**Calculated maximum atomic spin moment and maximum gap near the Fermi level of point defects in crystals that contain oxygen**

Using SIESTA 5.4.2 with PBE, the maximum atomic spin moment and maximum gap near the Fermi level were calculated for 12 point defects in crystals that contain oxygen, and the results are collected below. The crystal structures had been relaxed beforehand with PBEsol.

| crystal | crystal structure | defect | max. spin moment of an atom (μB) | max. gap near the Fermi level (eV) |
|---|---|---|---|---|
| WMoO6 | P4mm | O vacancy (next to 1 W), cell of 31 atoms | 0.00 | 0.29 |
| ZrGe3O8 | Pmmm | Ge vacancy (site 3 of 3), cell of 35 atoms | 0.76 | 0.96 |
| ZnIn2O4 | spinel | In vacancy, cell of 27 atoms | 0.43 | 1.08 |
| NbSi2BiO8 | I-4m2 | F-doped, cell of 36 atoms | 0.35 | 1.13 |
| MgTiO3 | C2/m | P-doped, cell of 30 atoms | 0.35 | 1.53 |
| TiO2 | P4_2/mnm | Ti vacancy, −1.2% biaxial strain in the (001) plane, cell of 23 atoms | 0.69 | 1.62 |
| Mg2GeSnO6 | R3 | Mg vacancy (site 1 of 2), cell of 39 atoms | 0.31 | 2.09 |
| ZrTiO4 | P2/c | Ti vacancy, cell of 35 atoms | 0.71 | 2.25 |
| ZrHfSi2O8 | I-4m2 | Bi-doped, cell of 36 atoms | 0.27 | 2.66 |
| Si2CO6 | C2 | H interstitial, cell of 37 atoms | 0.56 | 2.88 |
| ScInSi2O7 | C2 | Ga-doped, cell of 33 atoms | 0.36 | 3.29 |
| SiO2 | P1 | B-doped, cell of 24 atoms | 0.23 | 5.95 |

The maximum atomic spin moment ranges from 0.00 μB for the O vacancy in WMoO6 to 0.76 μB for the Ge vacancy in ZrGe3O8. No clear relation between maximum gap near the Fermi level and maximum atomic spin moment is evident in this table. Separating the table into the 3 crystals that contain titanium and the rest gives mean values of maximum atomic spin moment of 0.58 μB and 0.36 μB, respectively.